# Band gaps across crystals of space group R3

Here are 17 crystals of space group R3 with their band gaps. The values come from G0W0@PBE calculations run in VASP. The atomic positions and cells were relaxed with LDA first, and the calculations here were run on those structures. Mean atomic mass is just worked out from the formula, so it isn't a computed result like the other columns.

| crystal | band gap (eV) | mean atomic mass (u) |
|---|---|---|
| Mg2SiGeO6 | 7.648 | 24.53 |
| ScAl2GaO6 | 6.971 | 26.46 |
| YScAl2O6 | 6.816 | 28.38 |
| SrSc2TiO6 | 5.445 | 32.14 |
| MgZnGe2O6 | 5.403 | 33.09 |
| Al2GaInO6 | 5.346 | 33.45 |
| Li2TaVO6 | 4.034 | 34.18 |
| ScAlGaInO6 | 5.201 | 35.25 |
| AlGa2InO6 | 4.809 | 37.72 |
| ScAlGa2S6 | 2.017 | 40.37 |
| Na2TaNbO6 | 4.152 | 41.58 |
| Sc2AlBiO6 | 4.074 | 42.19 |
| AlGaIn2O6 | 4.077 | 42.23 |
| ScGaIn2O6 | 4.052 | 44.03 |
| AlIn3O6 | 3.494 | 46.74 |
| AlGa2InS6 | 2.098 | 47.36 |
| GaIn2BiO6 | 2.718 | 60.43 |

Crystals with a higher mean atomic mass mostly have a smaller band gap, though not in every case. A case that breaks the pattern is Na2TaNbO6. Its mean atomic mass is higher than that of Li2TaVO6 (41.58 u vs. 34.18 u), and still its band gap is larger, 4.152 eV against 4.034 eV for Li2TaVO6. The largest band gap here belongs to Mg2SiGeO6, at 7.648 eV. The smallest band gap belongs to ScAlGa2S6, at 2.017 eV.